Calculated layer spacing and electron affinity of sheets that contain phosphorus

Set: 12 sheets that contain phosphorus. Quantities: layer spacing and electron affinity. Source: PBE+D3(BJ) calculations in GPAW.

<table>
<tr><th>crystal</th><th>form</th><th>layer spacing (Å)</th><th>electron affinity (eV)</th></tr>
<tr><td>In2PBr</td><td>2 layers</td><td>11.2995</td><td>5.31</td></tr>
<tr><td>Pd3P2S8</td><td>3 layers</td><td>7.3083</td><td>4.72</td></tr>
<tr><td>SiP2</td><td>2 layers</td><td>6.9080</td><td>4.22</td></tr>
<tr><td>SiGeP2</td><td>2 layers</td><td>6.3220</td><td>4.09</td></tr>
<tr><td>SiGe2P3</td><td>2 layers</td><td>6.2775</td><td>4.13</td></tr>
<tr><td>SiGe5P6</td><td>2 layers</td><td>6.1485</td><td>4.20</td></tr>
<tr><td>GeP</td><td>2 layers</td><td>6.0302</td><td>4.21</td></tr>
<tr><td>ZrP2H2O6</td><td>2 layers</td><td>5.4660</td><td>2.22</td></tr>
<tr><td>AsP</td><td>2 layers</td><td>5.2297</td><td>4.12</td></tr>
<tr><td>SbPO4</td><td>2 layers</td><td>5.1669</td><td>2.41</td></tr>
<tr><td>P2Se3</td><td>3 layers</td><td>4.8676</td><td>3.72</td></tr>
<tr><td>B4PN3</td><td>2 layers</td><td>3.5952</td><td>3.19</td></tr>
</table>

A larger layer spacing usually goes with a larger electron affinity in this table. Not all pairs follow the trend. SiGeP2 has a larger layer spacing than GeP (6.3220 Å vs. 6.0302 Å). Its electron affinity is smaller, though: 4.09 eV vs. 4.21 eV.

Likewise, ZrP2H2O6 does not follow the tendency when set against P2Se3. Its layer spacing is 5.4660 Å, while P2Se3 has 4.8676 Å. So ZrP2H2O6 has the larger layer spacing. Its electron affinity of 2.22 eV is still smaller than the 3.72 eV of P2Se3. Of all entries, In2PBr shows the largest layer spacing, 11.2995 Å. At the other end is B4PN3, with 3.5952 Å. AsP and SbPO4 nearly match in layer spacing (5.2297 Å, 5.1669 Å). In electron affinity they are well apart (4.12 eV, 2.41 eV).